**Calculated Poisson's ratio, density, volume per atom and band gap for crystals of two elements**

This table holds calculated values of Poisson's ratio, density, volume per atom and band gap for 7 crystals of two elements. The calculations used revPBE+D3(BJ) and were run in Quantum ESPRESSO.

| crystal | Poisson's ratio | density (g/cm³) | volume per atom (Å³) | band gap (eV) |
|---|---|---|---|---|
| Li3Au (Fm-3m) | 0.37 | 6.7 | 13.4 | 0.0 |
| HgSe (zinc blende) | 0.40 | 8.0 | 29.2 | 0.0 |
| HgTe (zinc blende) | 0.38 | 7.8 | 34.8 | 0.0 |
| Li3Cd (Fm-3m) | 0.33 | 3.5 | 15.9 | 0.0 |
| ZnTe (zinc blende) | 0.31 | 5.8 | 27.7 | 1.5 |
| MgTe (zinc blende) | 0.37 | 3.9 | 32.3 | 2.8 |
| ZnCl2 (P4_2/nmc) | 0.29 | 3.2 | 23.5 | 3.9 |

Of all entries, HgSe has the highest Poisson's ratio, 0.40, and ZnCl2 the lowest, 0.29. The table shows a tendency for the density to rise along with the Poisson's ratio. An exception appears between Li3Cd (Poisson's ratio 0.33, density 3.5 g/cm³) and ZnTe (Poisson's ratio 0.31, density 5.8 g/cm³). The Poisson's ratio is higher for Li3Cd, but its density is lower.